The table lists change in volume per atom, distance to the site's neighbours and maximum gap near the Fermi level for 18 point defects in crystals that contain lithium, calculated with PBEsol in VASP.

| crystal | crystal structure | defect | change in volume (%) | mean distance to neighbours (Å) | max. gap near the Fermi level (eV) |
|---|---|---|---|---|---|
| Na2LiAlH6 | Fm-3m | Zn-doped, cell of 40 atoms | 2.55 | 1.8727 | 1.6 |
| Li5GaTeN2 | P4/mmm | Cl-doped, cell of 36 atoms | -1.44 | 2.8620 | 0.3 |
| LiNbZnO4 | P4_322 | Zr-doped, cell of 28 atoms | 1.10 | 2.0934 | 3.0 |
| Li2NbBiO6 | R-3 | 25% Sn | -0.64 | 2.0717 | 1.5 |
| Li5AgCl6 | P-3m1 | Se-doped, cell of 48 atoms | 0.86 | 2.6183 | 2.6 |
| Li2H2SeO5 | P2_1 | 10% N | 2.02 | 1.7378 | 2.4 |
| LiH2N | I-4 | Cd-doped, cell of 32 atoms | 17.44 | 2.2985 | 2.4 |
| BaLi2MgP2O8 | P-3 | As-doped, cell of 42 atoms | 1.47 | 1.7075 | 4.9 |
| NaLiNb2O6 | R3 | W-doped, cell of 40 atoms | -0.43 | 1.8931 | 3.5 |
| Na2Li2TeSe | R3m | 7.14% Zn | -0.91 | 3.0877 | 2.0 |
| KLiSnN2 | P-4m2 | Sb-doped, cell of 30 atoms | 1.11 | 2.0601 | 0.4 |
| LiO | P-62m | N-doped, cell of 36 atoms | 0.57 | 1.4105 | 0.9 |
| LiMgP | half-Heusler | Si-doped, cell of 48 atoms | 0.83 | 2.6162 | 1.1 |
| Li3PO4 | P-43n | Pb-doped, cell of 32 atoms | 9.75 | 2.5189 | 3.2 |
| LiH | I4/mmm | Mn-doped, −1% biaxial strain in the (001) plane, cell of 54 atoms | -0.64 | 1.7198 | 1.8 |
| LiAg2Br3 | Cmmm | Cd-doped, cell of 24 atoms | 1.85 | 2.8889 | 0.3 |
| Li2TaPO6 | R3 | Ru-doped, cell of 40 atoms | 3.34 | 1.9008 | 1.2 |
| Li2GePbS4 | I-42m | Si-doped, cell of 32 atoms | -0.59 | 2.1367 | 2.2 |

Between maximum gap near the Fermi level and change in volume per atom the table shows no evident link.